Here are maximum atomic spin moments for 12 crystals of space group P4/mmm. None of these are measured. They were calculated with LDA in Quantum ESPRESSO. Geometry: relaxed with PBEsol before the calculations shown here. Unlike the other columns, the mean atomic mass is not computed. The formula gives it.

```
crystal	mean atomic mass (u)	max. spin moment of an atom (μB)
ZnFe2Ni3	58.86	0.00
Al2CoCu	44.11	0.00
Al4Co2NiIr	59.59	0.10
NiCu2Ru	71.71	0.67
NiPd	82.56	0.78
FeCo2Ni	58.10	2.56
Mn5CdTe	73.53	2.91
MnFeNi6	57.87	3.01
FeNiPt2	126.17	3.09
MnFePt6	160.16	3.64
MnFePd6	93.66	3.75
LaMnAu2	146.95	3.83
```

There is a tendency here. A higher mean atomic mass mostly means a larger maximum atomic spin moment. The tendency does not hold for NiCu2Ru and MnFeNi6. The mean atomic mass is 71.71 u for NiCu2Ru and 57.87 u for MnFeNi6. The maximum atomic spin moment is 0.67 μB for NiCu2Ru and 3.01 μB for MnFeNi6, so smaller for NiCu2Ru. Group the crystals. 5 of them contain manganese, with a mean maximum atomic spin moment of 3.43 μB. The others give a mean of 1.03 μB.